Table of Young's modulus, maximum zone-centre phonon frequency without LO shift and transverse speed of sound for crystals of space group P2_1/c

Each row gives one of 10 crystals of space group P2_1/c, with the Young's modulus, maximum zone-centre phonon frequency without LO shift and transverse speed of sound calculated with PET-OMAD-S in UPET.

| crystal | Young's modulus (GPa) | max. phonon at Γ, no LO shift (cm⁻¹) | transverse speed of sound (km/s) |
|---|---|---|---|
| FeAsS | 267.24 | 459.84 | 4.143 |
| OsP4 | 251.16 | 504.34 | 3.849 |
| MgBeS4 | 122.30 | 476.13 | 4.208 |
| MgBeSe4 | 102.63 | 333.48 | 2.872 |
| TaInSe2S2 | 102.09 | 341.05 | 2.429 |
| Pt5Te4 | 95.80 | 211.67 | 1.653 |
| MgBeTe4 | 76.28 | 299.41 | 2.263 |
| WSe3 | 65.59 | 285.41 | 1.779 |
| CdP4 | 60.63 | 459.58 | 2.413 |
| PdPtTe4 | 55.68 | 170.54 | 1.455 |

OsP4 has the highest maximum zone-centre phonon frequency without LO shift in the table (504.34 cm⁻¹). The lowest belongs to PdPtTe4 (170.54 cm⁻¹). Where the transverse speed of sound is higher, the maximum zone-centre phonon frequency without LO shift is usually higher as well. MgBeSe4 has a higher transverse speed of sound than CdP4 (2.872 km/s against 2.413 km/s). Its maximum zone-centre phonon frequency without LO shift, at 333.48 cm⁻¹, is nevertheless lower than the 459.58 cm⁻¹ of CdP4. The maximum zone-centre phonon frequency without LO shift decreases steadily along MgBeS4 476.13 cm⁻¹, MgBeSe4 333.48 cm⁻¹, MgBeTe4 299.41 cm⁻¹, where only one element changes down its group.